For 9 crystals that contain yttrium, we calculated the band gaps with WC, using GPAW 26.7.0, and the results are collected in the table below. The crystal structures used here had been relaxed beforehand with a different method, PBEsol. The mean atomic mass is included for reference and is obtained from the formula alone, not from the calculations. It is usual for WC to give band gaps that are smaller than those found by measurement.

| crystal | structure | mean atomic mass (u) | band gap (eV) |
|---|---|---|---|
| Y3InN4 | Pm-3m | 55 | 0.0 |
| LaYCO | R3m | 64 | 0.0 |
| YAgSO | Pmm2 | 61 | 0.5 |
| KYHf2S6 | Amm2 | 68 | 0.6 |
| YAl2InN4 | C2/m | 39 | 1.9 |
| YTaO4 | I-4m2 | 56 | 2.5 |
| Y2TaNbO8 | P2 | 48 | 3.5 |
| LaYAl2O6 | Imm2 | 38 | 4.1 |
| Y2ZrO5 | C2/c | 44 | 4.3 |

Averaged over the 6 crystals that contain oxygen, the band gap is 2.5 eV, compared with 0.8 eV for the remaining ones. Crystals with a larger band gap tend to have a lower mean atomic mass. An exception is KYHf2S6: its band gap is larger than that of Y3InN4 (0.6 eV against 0.0 eV), yet its mean atomic mass is higher (68 u against 55 u).